**Calculated mean nearest-neighbour distance and density of states near the Fermi level of films with (001) faces that contain silver**

For 12 films with (001) faces that contain silver, we calculated mean nearest-neighbour distance and density of states near the Fermi level with PBEsol, using GPAW. The results are given in the following table.

| crystal | crystal structure | film | mean nearest-neighbour distance (Å) | DOS within 0.2 eV of the Fermi level (states/eV per atom) |
|---|---|---|---|---|
| Hf2Ag(001) | I4/mmm | 17.7 Å | 2.96 | 1.09 |
| Li2Ag3Au(001) | – | 14 Å, Au at the surface | 2.77 | 0.28 |
| Ag4Au3Sn8(001) | – | 10 Å, Ag at the surface | 2.74 | 0.47 |
| Ca3Ag2Au(001) | – | 14 Å, Au at the surface | 2.94 | 0.60 |
| Ag(001) | – | 8 Å, Ag at the surface | 2.84 | 0.29 |
| CuAg(001) | P2_1/m | 6.0 Å | 2.52 | 0.28 |
| CaAg(001) | – | 14 Å, Ag at the surface | 2.95 | 0.62 |
| Li2CuAg3(001) | – | 14 Å, Cu at the surface | 2.69 | 0.30 |
| Rb2AgCl3(001) | – | 8 Å, Rb at the surface | 2.78 | 0.16 |
| AgAuCl2(001) | – | 11 Å, Au at the surface | 2.72 | 0.14 |
| Mg2Ag(001) | – | 10 Å, Mg at the surface | 2.81 | 0.32 |
| AgAu4(001) | C2/m | 12.3 Å | 2.82 | 0.29 |

Of all entries, AgAuCl2(001) shows the lowest density of states near the Fermi level, 0.14 states/eV per atom, and Hf2Ag(001) the highest, 1.09 states/eV per atom. There is a general tendency for the density of states near the Fermi level to be higher in crystals whose mean nearest-neighbour distance is larger. Against this trend, Rb2AgCl3(001) has a larger mean nearest-neighbour distance than Li2CuAg3(001) (2.78 Å versus 2.69 Å), and still the density of states near the Fermi level of Rb2AgCl3(001) is lower: 0.16 states/eV per atom against 0.30 states/eV per atom. Hf2Ag(001) and CaAg(001) have nearly the same mean nearest-neighbour distance (2.96 Å and 2.95 Å), but their density of states near the Fermi level differs clearly: 1.09 states/eV per atom against 0.62 states/eV per atom.